## The minimum direct gaps of crystals with the rock-salt structure

Using HSE06+D3(BJ) in VASP 6.6.1, I worked out the minimum direct gaps for 9 crystals with the rock-salt structure, and these calculated values make up the table below. The crystal structures had already been relaxed with PBEsol before these calculations were done. The mean atomic mass was not calculated but simply worked out from each formula.

| crystal | mean atomic mass (u) | minimum direct gap (eV) |
|---|---|---|
| AlN | 20.5 | 7.2 |
| LiCl | 21.2 | 8.0 |
| NaCl | 29.2 | 6.6 |
| MgSe | 51.6 | 3.6 |
| RbCl | 60.5 | 6.4 |
| CdS | 72.2 | 3.0 |
| CsCl | 84.2 | 6.4 |
| SrTe | 107.6 | 3.2 |
| BaSe | 108.2 | 3.0 |

The 4 crystals that contain chlorine have a mean minimum direct gap of 6.8 eV, whereas the others have a mean of 4.0 eV. In most cases a higher mean atomic mass goes with a smaller minimum direct gap. CsCl goes against this. Its mean atomic mass is higher than that of MgSe (84.2 u against 51.6 u), yet its minimum direct gap is larger (6.4 eV against 3.6 eV).